Densities of states at the Fermi level of crystals that contain nickel

Take 8 crystals that contain nickel. Their densities of states at the Fermi level were worked out with LDA in FLEUR, and that is what the table shows. The geometries used here come from an earlier relaxation with PBEsol. The mean atomic mass column is different from the others, since it comes straight from the formula rather than from any calculation.

```
crystal   structure  mean atomic mass (u)  DOS at the Fermi level (states/eV per atom)
NiSi           Pnma                 43.39                                         0.26
NiPdGe2        P4mm                 77.59                                         0.29
NiCu5Sn2       Amm2                 76.73                                         0.38
NiPtSi     P6_3/mmc                 93.95                                         0.55
NiSi      rock salt                 43.39                                         0.59
NiAgO2     P6_3/mmc                 49.64                                         0.75
NiCu           R-3m                 61.12                                         0.77
CoNiSi     P6_3/mmc                 48.57                                         0.82
```

Of all the crystals here, the density of states at the Fermi level is highest for CoNiSi (0.82 states/eV per atom) and lowest for NiSi (Pnma) (0.26 states/eV per atom). As far as this table goes, the mean atomic mass and the density of states at the Fermi level have no clear connection.